The table below lists the defect formation energy, maximum shift of a host atom and outward shift of the neighbours of 10 point defects in crystals that contain carbon, calculated with PET-MAD-S 1.6 in UPET.

```
crystal,crystal structure,defect,defect formation energy (eV),max. shift of a host atom (Å),mean outward shift of neighbours (Å)
TiSiC2,R3m,"Si-on-C antisite (next to 1 Si and 3 Ti), −1% biaxial strain in the (0001) plane, cell of 64 atoms",4.40,0.48,0.32
NbSiC2,P6_3mc,"C-on-Si antisite, cell of 32 atoms",4.86,0.29,-0.19
SiC,R3m,"Si vacancy (site 1 of 5), cell of 39 atoms",6.79,0.27,0.24
Ti2CN,R-3m,"N vacancy, cell of 27 atoms",2.94,0.09,0.08
Si3GeSn2C4,Cm,"Ge-on-Si antisite (next to 2 C), cell of 30 atoms",0.79,0.08,0.07
Hf2CN,R-3m,"N vacancy, cell of 27 atoms",3.72,0.05,0.04
Hf2InC,P6_3/mmc,"C vacancy, cell of 31 atoms",3.56,0.04,0.04
Zr4Hf2CN5,P3m1,"C-on-N antisite (site 2 of 5), cell of 36 atoms",1.60,0.03,-0.02
TiTa3C4,Cmmm,"Ti-on-Ta antisite (site 2 of 2), cell of 32 atoms",-0.89,0.03,-0.02
Hf4TiCN4,R3m,"C-on-N antisite (site 4 of 4), cell of 30 atoms",1.42,0.03,-0.02
```

On the whole, defect formation energy increases along with maximum shift of a host atom: where the maximum shift of a host atom is larger, the defect formation energy is usually higher too. A counterexample is given by the Si-on-C antisite in TiSiC2 and the Si vacancy in SiC. Although the Si-on-C antisite in TiSiC2 has the larger maximum shift of a host atom (0.48 Å against 0.27 Å), a lower defect formation energy is obtained for it (4.40 eV against 6.79 eV). Likewise, for the N vacancy in Ti2CN and the N vacancy in Hf2CN the maximum shift of a host atom is larger for the N vacancy in Ti2CN (0.09 Å against 0.05 Å), while the defect formation energy of the N vacancy in Ti2CN is lower (2.94 eV against 3.72 eV). Of the crystals listed, 4 contain silicon. Their mean maximum shift of a host atom is 0.28 Å, against 0.04 Å for the remainder.